Here we look at 10 crystals of space group P-4m2 that contain molybdenum. For each of them the table gives the volume per atom and transverse speed of sound, calculated with PBEsol in the unnamed code.

```
crystal,volume per atom (Å³),transverse speed of sound (km/s)
TaPt2Mo5,15.5,2.652
NbPt2Mo5,15.5,2.725
TaIr2Mo5,15.3,2.922
NbIr2Mo5,15.3,3.013
Pt2WMo5,15.3,2.632
TiPt2Mo5,15.3,2.802
TiIr2Mo5,15.1,3.076
Al2WMo5,14.9,3.671
Al2RuMo5,14.7,3.732
VAl2Mo5,14.6,3.919
```

If we take the 3 crystals that contain aluminium, their mean volume per atom is 14.7 Å³. For the remaining crystals it is 15.3 Å³. Crystals with a larger volume per atom tend to have a lower transverse speed of sound. NbPt2Mo5 and Pt2WMo5 are one example that goes against this tendency. NbPt2Mo5 has the larger volume per atom (15.5 Å³ against 15.3 Å³), but its transverse speed of sound is higher: 2.725 km/s against 2.632 km/s.